Worked example with point defects in crystals that contain cadmium: gap between filled and empty levels and defect formation energy

Below you will find 11 point defects in crystals that contain cadmium. Their gap between filled and empty levels and defect formation energy were calculated with PBEsol, and ABINIT was the program used.

```
crystal	crystal structure	defect	gap between filled and empty levels (eV)	defect formation energy (eV)
ZnCdSeS	P3m1	Se vacancy, cell of 35 atoms	1.39	3.4
GaIn3Cd2O8	R-3m	Ga-on-In antisite, cell of 28 atoms	0.92	-0.5
Cd2MoSiO7	Cm	O vacancy (site 4 of 5), cell of 32 atoms	0.75	5.4
CdHgTeSe	R3m	Te-on-Hg antisite, cell of 28 atoms	0.14	1.7
Cs2CdPbF6	Fm-3m	Cs vacancy, cell of 39 atoms	0.00	4.4
MgCd5Se3S3	Pm	S vacancy (site 3 of 3), cell of 23 atoms	1.33	2.8
In2CdSe4	P-42m	F interstitial, cell of 29 atoms	0.00	-1.5
ScAlCdO4	R3m	Cd vacancy, cell of 27 atoms	0.00	4.8
Cd6SeS5	P3m1	S vacancy (site 1 of 5), cell of 35 atoms	0.94	2.7
Cd3Hg2Te3Se2	R3m	Te-on-Se antisite (next to 4 Cd), cell of 30 atoms	0.00	0.3
CdHg5Te6	P31m	Hg vacancy (site 1 of 2), cell of 35 atoms	0.00	1.5
```

Looking down the column, the O vacancy in Cd2MoSiO7 has the highest defect formation energy in the table (5.4 eV), while the F interstitial in In2CdSe4 has the lowest (−1.5 eV). Next, look at defect formation energy against gap between filled and empty levels. Here the values do not follow any clear pattern.

The defects are neutral, and their energies are for atoms exchanged with the pure elements.